I ran SevenNet-0 calculations in SevenNet for 16 crystals of space group Pmm2, and the table gives the formation energy and mean nearest-neighbour distance that came out of them.

\begin{tabular}{lrr}
\hline
crystal & formation energy (eV/atom) & mean nearest-neighbour distance (Å) \\
\hline
Zr2HfTiO8 & -3.25 & 2.05 \\
Ba2ZrTiO6 & -3.20 & 2.16 \\
Zr2HfGeO8 & -2.83 & 2.03 \\
BaZr2GeO6 & -2.80 & 2.13 \\
CaTi2PbO6 & -2.77 & 1.97 \\
MgZr2PbO6 & -2.58 & 2.05 \\
NbSnPb2O6 & -1.71 & 2.06 \\
TiRuPb2O6 & -1.66 & 2.07 \\
ZrHf3Se8 & -1.15 & 2.73 \\
NbVN2 & -0.89 & 2.16 \\
ZnCdHg2Te4 & -0.33 & 2.78 \\
Al2In2SbAs2P & -0.30 & 2.53 \\
Ga2SbP & -0.23 & 2.50 \\
In2NiCuAg4 & 0.01 & 2.82 \\
CoRu11 & 0.04 & 2.57 \\
Ni3Ag3Sn2 & 0.05 & 2.71 \\
\hline
\end{tabular}

The mean nearest-neighbour distance ranges from 1.97 Å for CaTi2PbO6 to 2.82 Å for In2NiCuAg4. As a tendency, the formation energy and the mean nearest-neighbour distance rise together in this table. The tendency does not hold for MgZr2PbO6 and Ba2ZrTiO6. The formation energy of MgZr2PbO6 is -2.58 eV/atom and that of Ba2ZrTiO6 is -3.20 eV/atom, but the mean nearest-neighbour distance of MgZr2PbO6, 2.05 Å, is smaller than the 2.16 Å of Ba2ZrTiO6.